**Results for crystals that contain oxygen: formation energy and mean nearest-neighbour distance**

Below are formation energy and mean nearest-neighbour distance for 8 crystals that contain oxygen. All numbers come from our own SevenNet-l3i5 calculations in SevenNet 0.13.0.

```
crystal                formation energy (eV/atom)  mean nearest-neighbour distance (Å)
CaLa2TiO6 (R-3)                           -3.2757                                 2.10
PbAs2O6 (P-31m)                           -1.2754                                 1.95
SnSiO4 (R-3m)                             -1.9856                                 1.69
Ba2TaBiO6 (R-3)                           -2.5418                                 2.20
Zn4Ga2O7 (P6_3/mmc)                       -1.5712                                 1.98
BaSrHfTiO6 (P4_2/mmc)                     -3.2262                                 2.18
In2Si2O7 (C2/m)                           -2.2475                                 1.73
HfSnS3O (Cm)                              -1.2255                                 2.26
```

The mean nearest-neighbour distance and the formation energy vary here without any clear connection. The formation energy spans from -3.2757 eV/atom for CaLa2TiO6 to -1.2255 eV/atom for HfSnS3O.